The table gives the lattice parameter a, maximum zone-centre phonon frequency without LO shift, Debye temperature and elastic constant C13 calculated for 9 crystals of space group I-4m2 that contain carbon. The calculations were performed with UPET at the PET-OMAD-S level.

```
crystal,a (Å),"max. phonon at Γ, no LO shift (cm⁻¹)",elastic Debye temperature (K),C13 (GPa)
Ge4SnC,3.796,490.54,286.42,60
Ge5C,3.723,517.66,361.60,62
Si5C,3.561,595.64,642.08,83
Si2GeSnC2,3.445,631.01,505.99,94
TiTa2NbC4,4.408,657.91,579.56,119
Nb2Ge2SnC,3.345,698.71,218.85,97
Si3GeC2,3.268,734.48,633.74,119
WMoC,4.261,741.81,463.87,186
TiMoC,4.230,742.10,493.03,124
```

Among the crystals considered, Si5C has the highest Debye temperature, at 642.08 K, while the lowest Debye temperature, 218.85 K, is obtained for Nb2Ge2SnC. The elastic constant C13 does not vary in any systematic way with the Debye temperature for these crystals. For the 3 crystals that contain silicon, the Debye temperature averages 593.94 K, against 400.56 K for all other entries.